The minimum direct gap and effective electron mass shown below for 12 crystals that contain oxygen were calculated with mBJ, with every run done in VASP. Before these calculations, all structures were relaxed with a different method, HSE06.

```
crystal            minimum direct gap (eV)  electron mass (mₑ)
In2O3 (R-3c)                         3.198               0.278
ZnO (rock salt)                      4.377               0.302
SrSnO3 (Imma)                        3.524               0.368
CaSn2O5 (C2/c)                       3.385               0.405
KTlO (C2/m)                          2.698               0.501
LuScAs2O8 (I-4m2)                    5.191               0.892
NbTlO4 (P2/c)                        3.411               0.975
Li8TiSnO8 (Amm2)                     5.357               0.999
LuScNb2O8 (I-4m2)                    4.493               1.259
LaY2Sc3O9 (Cm)                       4.636               1.436
BaPb3O4 (I4mm)                       3.193               1.676
Pb2Bi2O7 (Fd-3m)                     2.808               3.889
```

In2O3 and Pb2Bi2O7 mark the lower and upper limits of the effective electron mass, with 0.278 mₑ and 3.889 mₑ respectively. Knowing the minimum direct gap of a crystal in this set tells us little about its effective electron mass.